Worked example: volume per atom and net spin moment per atom of crystals that contain oxygen

Consider the following 9 crystals that contain oxygen. Their volume per atom and net spin moment per atom were calculated using VASP 6.6.1 at the PW91 level, and the results are given in the table. Unlike the other columns, the mean atomic mass needs no calculation beyond the formula itself.

```
crystal                    volume per atom (Å³)  net moment per atom (μB)  mean atomic mass (u)
Na2VZnO4 (P-6m2)                           13.4                       0.0                    28
Na2MnZnO4 (P-6m2)                          13.0                       0.4                    29
VMnCr4O8 (F-43m)                           10.8                       1.3                    32
MnCr2O4 (spinel)                           11.0                       1.6                    32
CaRuO3 (cubic perovskite)                  12.0                       0.3                    38
ZnFeO2 (P4/mmm)                            10.2                       1.0                    38
Sr2LaRuO6 (R-3)                            15.1                       0.3                    51
BaRuO3 (cubic perovskite)                  13.1                       0.3                    57
Ba2LaRuO6 (R-3)                            16.0                       0.3                    61
```

The largest net spin moment per atom in the table belongs to MnCr2O4, at 1.6 μB, and the smallest to Na2VZnO4, at 0.0 μB. Crystals with a larger volume per atom tend, on the whole, to have a smaller net spin moment per atom. Compare MnCr2O4 with ZnFeO2: MnCr2O4 has the larger volume per atom, 11.0 Å³ as against 10.2 Å³, and yet its net spin moment per atom (1.6 μB) is larger than that of ZnFeO2 (1.0 μB). If we group together the 3 crystals that contain manganese, their net spin moments per atom average 1.1 μB. The other crystals average 0.4 μB.